Crystals that contain zinc: basal-plane lattice thermal conductivity at 300 K and Debye temperature

The basal-plane lattice thermal conductivity at 300 K and Debye temperature of 13 crystals that contain zinc are given below. Each value is a calculated result. The calculations used PBEsol in VASP 6.6.1.

\begin{tabular}{lrr}
\hline
crystal & basal-plane lattice thermal conductivity at 300 K (W/(m K)) & elastic Debye temperature (K) \\
\hline
Mg3ZnO4 (R-3m) & 14.00 & 755 \\
SrZn2P2 (P-3m1) & 10.16 & 376 \\
MgZnS2 (P-4m2) & 17.92 & 341 \\
Zn3CdO4 (P-4m2) & 18.63 & 323 \\
MgZnSeS (R3m) & 15.23 & 290 \\
KZnAs (P6\_3/mmc) & 4.23 & 284 \\
MgZnSe2 (P6\_3mc) & 10.83 & 250 \\
Zn3Te2S (P3m1) & 7.49 & 249 \\
Zn3CdSe4 (P-4m2) & 8.46 & 245 \\
Zn2Cd2TeS3 (P3m1) & 2.33 & 229 \\
ZnHgS2 (P6\_3mc) & 2.47 & 226 \\
K4ZnP2 (R-3m) & 1.37 & 217 \\
ZnCdTe2 (P-4m2) & 6.60 & 187 \\
\hline
\end{tabular}

The basal-plane lattice thermal conductivity at 300 K mostly grows with the Debye temperature. A few crystals may break this pattern. Compare Mg3ZnO4 with Zn3CdO4. The Debye temperature is higher for Mg3ZnO4, at 755 K against 323 K. The basal-plane lattice thermal conductivity at 300 K of Mg3ZnO4, 14.00 W/(m K), is nevertheless lower than that of Zn3CdO4, 18.63 W/(m K).

Compare also SrZn2P2 with MgZnSeS. The Debye temperature is higher for SrZn2P2, at 376 K against 290 K. The basal-plane lattice thermal conductivity at 300 K does not follow. For SrZn2P2 it is 10.16 W/(m K), and for MgZnSeS it is 15.23 W/(m K), so it is lower for SrZn2P2. Among the crystals here, 4 contain magnesium. For these, the Debye temperature averages 409 K. For all others it averages 260 K. Of all crystals here, Mg3ZnO4 has the highest Debye temperature. Its value is 755 K. The lowest Debye temperature is that of ZnCdTe2, at 187 K.